**Crystals that contain sulfur and their mean nearest-neighbour distance, Poisson's ratio, transverse speed of sound and longitudinal speed of sound**

For 9 crystals that contain sulfur, the mean nearest-neighbour distance, Poisson's ratio, transverse speed of sound and longitudinal speed of sound were calculated with PET-MAD-S 1.6. The program used was UPET 0.3.1. The table below shows the results.

```
crystal      structure  mean nearest-neighbour distance (Å)  Poisson's ratio  transverse speed of sound (km/s)  longitudinal speed of sound (km/s)
Zr2SN2        P6_3/mmc                               2.2760           0.3406                               3.2                                6.53
ZnCd3TeSeS2         Pm                               2.5233           0.3484                               1.8                                3.78
MgIn4CuS8        F-43m                               2.4576           0.3502                               2.3                                4.88
Ag2SbPS6            Cm                               2.2344           0.2903                               1.4                                2.59
Zn4CdSeS4           Cm                               2.3636           0.3179                               2.5                                4.84
Mg3CdSeS3         Amm2                               2.4846           0.3478                               2.5                                5.12
BaTiS4            C2/c                               2.3312           0.3250                               2.1                                4.09
Si3SnSe7S           P1                               2.2722           0.2334                               1.9                                3.29
CdCu2GeS4           P1                               2.2948           0.3333                               2.4                                4.78
```

Crystals with a larger mean nearest-neighbour distance mostly have a higher Poisson's ratio as well. This is a tendency, not a strict rule. Compare Zn4CdSeS4 and Zr2SN2. Zn4CdSeS4 has the larger mean nearest-neighbour distance, 2.3636 Å against 2.2760 Å. Its Poisson's ratio, however, is lower: 0.3179 against 0.3406. The mean nearest-neighbour distance of Zr2SN2 is 2.2760 Å and that of Si3SnSe7S is 2.2722 Å, almost the same. Their Poisson's ratios, 0.3406 and 0.2334, differ clearly. The mean nearest-neighbour distance is largest for ZnCd3TeSeS2, at 2.5233 Å, and smallest for Ag2SbPS6, at 2.2344 Å.